Values of change in volume per atom and distance to the site's neighbours for point defects in crystals that contain selenium

The table lists the change in volume per atom and distance to the site's neighbours of 10 point defects in crystals that contain selenium, calculated with PET-OMat-S+D3(BJ) in UPET.

```
crystal    crystal structure                      defect  change in volume (%)  mean distance to neighbours (Å)
ZrSeS                   C2/m                       25% N                 −2.70                             2.07
Mo2SeS3                 C2/m  Fe-doped, cell of 24 atoms                 −1.33                             2.35
WMoTeSe3                P3m1   P-doped, cell of 24 atoms                 −1.72                             2.45
Cd2SeS                  P3m1                    12.5% As                  0.83                             2.56
Zr2HfSe6               P-31m  Ti-doped, cell of 27 atoms                 −1.53                             2.59
ZrSnSe3S                  Cm  Hf-doped, cell of 36 atoms                 −0.02                             2.63
WMoSe4                 P-6m2  Sb-doped, cell of 24 atoms                  3.16                             2.71
HfSnSeS3                P3m1  Br-doped, cell of 24 atoms                  1.01                             2.78
Sn3SeS5                 P3m1   I-doped, cell of 36 atoms                  1.00                             3.03
BiSbTe2Se                 Cm  Pb-doped, cell of 30 atoms                 −0.49                             3.14
```

The change in volume per atom is largest for Sb-doped WMoSe4 and smallest for ZrSeS with 25% N, at 3.16 % and −2.70 % respectively. Crystals with a larger change in volume per atom tend to have a larger distance to the site's neighbours.

Counter to this, Sb-doped WMoSe4 combines a larger change in volume per atom than Pb-doped BiSbTe2Se (3.16 % against −0.49 %) with a smaller distance to the site's neighbours (2.71 Å against 3.14 Å). Mean change in volume per atom: −1.42 % for the 3 crystals that contain zirconium, 0.35 % for the rest.